Data on crystals of two elements: bulk modulus, volume per atom and Fermi velocity

The table below lists the bulk modulus, volume per atom and Fermi velocity of 11 crystals of two elements, calculated with WC in SIESTA 5.4.2.

\begin{tabular}{lrrr}
\hline
crystal & bulk modulus (GPa) & volume per atom (Å³) & mean Fermi velocity (×10⁵ m/s) \\
\hline
HgTe (rock salt) & 76.1 & 26.4 & 7.9 \\
LaCu2 (P6/mmm) & 82.5 & 19.9 & 5.6 \\
ZrAs (rock salt) & 132.9 & 19.9 & 7.4 \\
ZrRh (CsCl type) & 181.9 & 17.4 & 5.6 \\
MgPd (P4/mmm) & 103.5 & 15.7 & 7.7 \\
NiAu3 (Cu3Au type) & 195.8 & 15.5 & 4.5 \\
LiPd (WC type) & 91.7 & 13.5 & 7.6 \\
Fe3Au (Cu3Au type) & 189.2 & 13.0 & 3.4 \\
ZrN (WC type) & 242.3 & 12.2 & 3.2 \\
HfN (rock salt) & 286.5 & 11.5 & 11.1 \\
TiC (rock salt) & 267.6 & 10.0 & 5.6 \\
\hline
\end{tabular}

In general, a higher bulk modulus goes with a smaller volume per atom in this table, though not in every case. One case against the tendency: ZrRh, with a higher bulk modulus than LiPd (181.9 GPa against 91.7 GPa), has a volume per atom of 17.4 Å³, which is larger than the 13.5 Å³ of LiPd.